Calculations with r2SCAN, run in GPAW, provide the electron affinity, ionisation energy and band gap of the 7 films with (110) faces below. A separate method, PBEsol, supplies the relaxed crystal structures used here.

| crystal | crystal structure | film | electron affinity (eV) | ionisation energy (eV) | band gap (eV) |
|---|---|---|---|---|---|
| BP(110) | zinc blende | 11.2 Å | 5.3 | 5.742 | 0.470 |
| Al7Sb2As5(110) | – | 14 Å, Sb at the surface | 4.4 | 4.941 | 0.516 |
| HgS(110) | zinc blende | 10.4 Å | 4.9 | 5.728 | 0.828 |
| Cs2Ga2Br3Cl3(110) | Fmm2 | 11.3 Å | 4.6 | 5.699 | 1.078 |
| InCuSe2(110) | I-42d | 4.1 Å | 3.9 | 5.410 | 1.524 |
| LuNbO4(110) | I4_1/amd | 7.6 Å | 3.6 | 7.725 | 4.095 |
| CsI(110) | CsCl type | 12.7 Å | 1.0 | 5.173 | 4.213 |

CsI(110) shows the largest band gap in the table, at 4.213 eV, while BP(110) shows the smallest band gap, at 0.470 eV. The table shows a tendency for the electron affinity to be smaller when the band gap is larger. HgS(110) runs against this trend. Its band gap is larger than that of Al7Sb2As5(110) (0.828 eV against 0.516 eV), yet its electron affinity is larger (4.9 eV against 4.4 eV).